The table below gives the Debye temperature, elastic constant C13, Young's modulus and bulk modulus of 9 crystals of space group P4/mmm that contain silicon, all calculated with PET-OMat-S in UPET 0.3.1.

```
crystal,elastic Debye temperature (K),C13 (GPa),Young's modulus (GPa),bulk modulus (GPa)
MnSi2,586.35,111,209,168.39
NiRuSi2,434.60,174,179,208.38
Ni2IrRuSi8,372.86,134,122,153.23
Cr5AlSi4,368.90,108,95,129.51
CoPtSi4,354.93,130,127,150.75
HfNiSi2,346.16,96,143,134.01
HgRu2Si,321.14,123,178,170.18
Fe2Ni2Pt5Si,274.60,164,156,194.45
Pt4SiGe,256.71,137,153,181.81
```

At one end of the range stands MnSi2, with a Debye temperature of 586.35 K. At the other stands Pt4SiGe, with 256.71 K. The values give no sign of a systematic link between the Debye temperature and the bulk modulus. The 3 crystals that contain platinum have a mean Debye temperature of 295.41 K, against 405.00 K for the others.